For each of 16 crystals of space group F-43m, the table gives the Grüneisen parameter and heat capacity at 300 K as calculated with PET-OMAD-S in UPET.

```
crystal     Grüneisen parameter at 300 K  isobaric heat capacity at 300 K (J/(K·mol of atoms))
BaSrNbAlO6                         1.708                                                 20.05
Li2AlPt                            1.485                                                 21.61
Li2GaIr                            1.422                                                 21.91
Li2GaRh                            1.400                                                 21.97
Li2GaPt                            1.608                                                 22.34
Li2AlAg                            1.454                                                 22.61
MoTeS                              0.426                                                 22.75
Li2InPt                            1.603                                                 22.96
Li2PtSb                            1.862                                                 23.04
Li2PdSb                            1.732                                                 23.13
LiMgRhSn                           1.695                                                 23.15
Li2ZnGe                            1.575                                                 23.16
TiTaRuW                            1.923                                                 23.61
TaNbRuW                            1.919                                                 23.87
TaRuW2                             2.019                                                 24.16
MgCuPdSn                           2.986                                                 25.32
```

Of the crystals in the table, MgCuPdSn has the largest Grüneisen parameter, at 2.986, and MoTeS has the smallest Grüneisen parameter, at 0.426. The Grüneisen parameter and the heat capacity at 300 K tend to move together in this set: crystals with a larger Grüneisen parameter usually have a higher heat capacity at 300 K. An exception to this is BaSrNbAlO6. Its Grüneisen parameter (1.708) is larger than that of MoTeS (0.426), yet its heat capacity at 300 K (20.05 J/(K·mol of atoms)) is lower than the 22.75 J/(K·mol of atoms) of MoTeS.